### Calculated gap between filled and empty levels and maximum atomic spin moment of point defects in crystals that contain chlorine

This exercise uses 12 point defects in crystals that contain chlorine. Their gap between filled and empty levels and maximum atomic spin moment come from calculations with HSE06@PBE in GPAW 26.7.0. The crystal structures were relaxed beforehand with r2SCAN.

```
crystal    crystal structure                                       defect  gap between filled and empty levels (eV)  max. spin moment of an atom (μB)
K5ICl4                  R-3m   Cl vacancy (site 2 of 2), cell of 29 atoms                                      0.53                               0.0
CsKHCl                  P4mm                  H vacancy, cell of 31 atoms                                      0.88                               0.0
BaCl2                   Pnma  Cl vacancy (12-fold site), cell of 23 atoms                                      1.04                               0.0
CaH2CClO3               C2/m                   La-doped, cell of 32 atoms                                      1.30                               0.1
CsClO3                   R3m                   Te-doped, cell of 35 atoms                                      1.61                               0.1
KClO3                 P2_1/m                   Te-doped, cell of 40 atoms                                      1.86                               0.2
PbCl2                   Pnma                                     12.5% Sb                                      1.56                               0.3
CdCl2                      –                                25% Sb, sheet                                      1.59                               0.3
CaCl2                   Pnnm                                     12.5% Sb                                      1.85                               0.3
KNaCl2                P4/mmm                   Te-doped, cell of 32 atoms                                      1.41                               0.4
YClO                  P4/nmm                   Zr-doped, cell of 24 atoms                                      1.75                               0.5
K2PdCl4               P4/mmm                 Cl vacancy, cell of 27 atoms                                      1.85                               0.6
```

As a rule, the gap between filled and empty levels is larger in the crystals whose maximum atomic spin moment is larger. The rule is not strict. The trend fails for Te-doped KNaCl2 and Te-doped KClO3. Their maximum atomic spin moment values are 0.4 μB and 0.2 μB. Their gap between filled and empty levels values are 1.41 eV and 1.86 eV. The gap between filled and empty levels of Te-doped KNaCl2 is smaller, although its maximum atomic spin moment is larger. Te-doped KClO3 has the largest gap between filled and empty levels in the table, 1.86 eV. The smallest gap between filled and empty levels belongs to the Cl vacancy in K5ICl4, with 0.53 eV.